Data on crystals of three elements: band gaps

This table collects calculated band gaps for 12 crystals of three elements, obtained with HSE06+SOC as implemented in the unnamed plane-wave code. Unlike the other columns, the mean atomic mass follows from the formula alone and was not calculated.

```json
[
  {"crystal": "NH4Br", "structure": "P-43m", "mean atomic mass (u)": 16.3, "band gap (eV)": 5.37},
  {"crystal": "RbZnF3", "structure": "cubic perovskite", "mean atomic mass (u)": 41.6, "band gap (eV)": 6.31},
  {"crystal": "LaAlO3", "structure": "cubic perovskite", "mean atomic mass (u)": 42.8, "band gap (eV)": 4.81},
  {"crystal": "BaZrO3", "structure": "cubic perovskite", "mean atomic mass (u)": 55.3, "band gap (eV)": 4.69},
  {"crystal": "Na3SbSe4", "structure": "I-43m", "mean atomic mass (u)": 63.3, "band gap (eV)": 2.08},
  {"crystal": "CsCdCl3", "structure": "cubic perovskite", "mean atomic mass (u)": 70.3, "band gap (eV)": 3.18},
  {"crystal": "CsPbF3", "structure": "cubic perovskite", "mean atomic mass (u)": 79.4, "band gap (eV)": 2.52},
  {"crystal": "CsPbCl3", "structure": "cubic perovskite", "mean atomic mass (u)": 89.3, "band gap (eV)": 1.31},
  {"crystal": "CdIn2Se4", "structure": "I-4", "mean atomic mass (u)": 94.0, "band gap (eV)": 1.66},
  {"crystal": "LiInTe2", "structure": "chalcopyrite", "mean atomic mass (u)": 94.2, "band gap (eV)": 2.08},
  {"crystal": "CsSnI3", "structure": "P4/mbm", "mean atomic mass (u)": 126.5, "band gap (eV)": 0.23},
  {"crystal": "CsPbI3", "structure": "cubic perovskite", "mean atomic mass (u)": 144.2, "band gap (eV)": 0.44}
]
```

Of all entries, RbZnF3 has the largest band gap (6.31 eV) and CsSnI3 the smallest (0.23 eV). Crystals with a higher mean atomic mass mostly have a smaller band gap. Compared with CsPbCl3, LiInTe2 has the higher mean atomic mass (94.2 u against 89.3 u), but its band gap, 2.08 eV, is larger than the 1.31 eV of CsPbCl3.